The table lists the work function and maximum atomic spin moment of 8 films with (001) faces that contain iron, calculated at the PBE level with VASP 6.6.1.

| crystal | crystal structure | film | work function (eV) | max. spin moment of an atom (μB) |
|---|---|---|---|---|
| FeB(001) | Cmcm | 5.9 Å | 4.96 | 1.8 |
| Fe3Ni2(001) | C2/m | 16.5 Å | 4.58 | 2.7 |
| Fe2Ni(001) | I4/mmm | 11.1 Å | 4.60 | 2.8 |
| Fe(001) | bcc | 7.1 Å | 3.85 | 2.9 |
| FeNi(001) | – | 9 Å, Fe at the surface | 4.26 | 3.0 |
| MnFe2CoNi2(001) | P2/m | 12.2 Å | 4.77 | 3.2 |
| Mn2Fe2Ni(001) | – | 7 Å, Mn at the surface | 3.69 | 3.7 |
| TiFe2O5(001) | Cmcm | 15.2 Å | 5.09 | 4.0 |

No consistent trend connects the work function with the maximum atomic spin moment in the present data. The work function ranges from 3.69 eV for Mn2Fe2Ni(001) to 5.09 eV for TiFe2O5(001).